This table holds calculated mean nearest-neighbour distance, density of states near the Fermi level, formation energy and lattice parameter c for 7 crystals of space group C222 that contain silicon. The method was LDA, and the program VASP 6.6.1.

```
crystal   mean nearest-neighbour distance (Å)  DOS within 0.2 eV of the Fermi level (states/eV per atom)  formation energy (eV/atom)   c (Å)
TiNb2Si6                                 2.55                                                       0.25                       -0.65  6.5395
TiTa2Si6                                 2.54                                                       0.23                       -0.61  6.5231
TiMo2Si6                                 2.50                                                       0.39                       -0.60  6.4231
Hf2TiSi6                                 2.59                                                       0.39                       -0.59  6.6894
Ta2NbSi6                                 2.56                                                       0.34                       -0.59  6.5315
NbMo2Si6                                 2.53                                                       0.28                       -0.58  6.5005
NbW2Si6                                  2.54                                                       0.24                       -0.47  6.5099
```

The lattice parameter c ranges from 6.4231 Å for TiMo2Si6 to 6.6894 Å for Hf2TiSi6. The data show that a larger mean nearest-neighbour distance is usually found alongside a larger lattice parameter c. Against the tendency, TiNb2Si6 shows a larger lattice parameter c than Ta2NbSi6 (6.5395 Å against 6.5315 Å) together with a smaller mean nearest-neighbour distance (2.55 Å against 2.56 Å).